## Table of distance to the site's neighbours and change in volume per atom for boron-doped crystals

Using PET-OMAD-S in UPET 0.3.1, we calculate the distance to the site's neighbours and change in volume per atom for each of 21 boron-doped crystals. The table shows the values.

| crystal | crystal structure | defect | mean distance to neighbours (Å) | change in volume (%) |
|---|---|---|---|---|
| Si4Ge2SnC3 | R3m | B-doped, cell of 30 atoms | 1.62 | -3.098 |
| Zr4Al2CS | P-3m1 | B-doped, cell of 32 atoms | 2.35 | 0.842 |
| TaW3C4 | Pmm2 | B-doped, cell of 32 atoms | 2.23 | 0.558 |
| Mo3P2C | R32 | B-doped, cell of 24 atoms | 2.37 | 0.456 |
| TaNbCN | Pmm2 | B-doped, cell of 32 atoms | 2.26 | 0.689 |
| V3GeN | Cmcm | B-doped, cell of 30 atoms | 2.04 | 0.834 |
| TiW3C2N2 | P3m1 | B-doped, cell of 32 atoms | 2.19 | 0.396 |
| Si3Ge2C | P3m1 | B-doped, cell of 24 atoms | 1.63 | -4.026 |
| WMoC2 | P-3m1 | B-doped, cell of 36 atoms | 2.23 | 0.488 |
| Ta2NbC3 | I4/mmm | B-doped, cell of 30 atoms | 2.24 | 0.492 |
| Mo3PC2 | R32 | B-doped, cell of 24 atoms | 2.30 | 0.523 |
| LaC2 | I4/mmm | B-doped, cell of 24 atoms | 1.42 | 0.856 |
| Si8GeC3 | P3m1 | B-doped, cell of 36 atoms | 2.05 | 0.750 |
| Si4Ge | R-3m | B-doped, cell of 30 atoms | 2.09 | -2.826 |
| GaAlN2 | P3m1 | B-doped, cell of 36 atoms | 1.65 | -3.260 |
| WP | WC type | B-doped, cell of 36 atoms | 2.36 | -1.305 |
| Si3C | P3m1 | B-doped, cell of 36 atoms | 2.04 | 0.776 |
| HfTi2CN2 | I4/mmm | B-doped, cell of 30 atoms | 2.22 | 0.767 |
| ZrTaC2 | R-3m | B-doped, cell of 28 atoms | 2.30 | 0.673 |
| CaN2 | I4/mmm | B-doped, cell of 24 atoms | 1.31 | 1.946 |
| GeSn | zinc blende | B-doped, cell of 32 atoms | 2.13 | -4.780 |

Of all entries, B-doped Mo3P2C shows the largest distance to the site's neighbours (2.37 Å) and B-doped CaN2 the smallest distance to the site's neighbours (1.31 Å). Sorting by distance to the site's neighbours leaves the change in volume per atom without a clear pattern.